Crystals of space group I-4m2 that contain phosphorus: calculated maximum zone-centre phonon frequency without LO shift and formation energy

Calculated with PET-OMAD-S in UPET, the maximum zone-centre phonon frequency without LO shift and formation energy of 11 crystals of space group I-4m2 that contain phosphorus are collected in the table below.

| crystal | max. phonon at Γ, no LO shift (cm⁻¹) | formation energy (eV/atom) |
|---|---|---|
| InB2P3 | 699.27 | -0.0746 |
| Ga3BiP2 | 329.11 | -0.1741 |
| Al3Sb2P | 378.08 | -0.2173 |
| Ga2BP3 | 644.31 | -0.2381 |
| Al2InSbP2 | 388.33 | -0.2607 |
| Ga3SbP2 | 335.83 | -0.2612 |
| Ga2In3P5 | 348.86 | -0.2622 |
| Ga2InAsP2 | 337.83 | -0.2917 |
| AlGa2As2P | 376.81 | -0.3734 |
| AlGa2P3 | 437.33 | -0.4556 |
| Al5As2P3 | 452.41 | -0.5087 |

The highest formation energy in the table belongs to InB2P3 (-0.0746 eV/atom), the lowest to Al5As2P3 (-0.5087 eV/atom). No clear relation between maximum zone-centre phonon frequency without LO shift and formation energy shows up in this table. Mean formation energy: -0.3913 eV/atom for the 3 crystals that contain arsenic, -0.2430 eV/atom for all others.